# Point defects in crystals that contain zinc: maximum gap near the Fermi level and change in volume per atom

This file covers 10 point defects in crystals that contain zinc. Their maximum gap near the Fermi level and change in volume per atom are results of calculations with PBE in SIESTA, not measured values.

| crystal | crystal structure | defect | max. gap near the Fermi level (eV) | change in volume (%) |
|---|---|---|---|---|
| MgZnSe2 | P6_3mc | 25% Cu | 0.85 | −1.0 |
| ZnS | zinc blende | 6.25% P | 1.96 | 0.1 |
| ZnTe | zinc blende | Cl-doped, cell of 32 atoms | 1.12 | 0.2 |
| Mg2Zn3CdS6 | P3m1 | 16.7% P | 1.16 | 0.4 |
| ZnCd3Se4 | P-43m | Au-doped, cell of 32 atoms | 0.39 | 0.9 |
| HfZn2O4 | spinel | Y-doped, cell of 28 atoms | 2.59 | 1.7 |
| MnZn5Se6 | Pmm2 | Te-doped, cell of 24 atoms | 0.53 | 1.9 |
| LiZnN | half-Heusler | Mg-doped, cell of 48 atoms | 0.38 | 2.6 |
| MgZn3O4 | P3m1 | 8.33% In | 1.00 | 3.0 |
| Ba4MgZnAs4 | I222 | 25% Cs | 1.32 | 3.7 |

The values of the maximum gap near the Fermi level and of the change in volume per atom appear unrelated across these crystals. Values of the change in volume per atom lie between −1.0 %, for MgZnSe2 with 25% Cu, and 3.7 %, for Ba4MgZnAs4 with 25% Cs.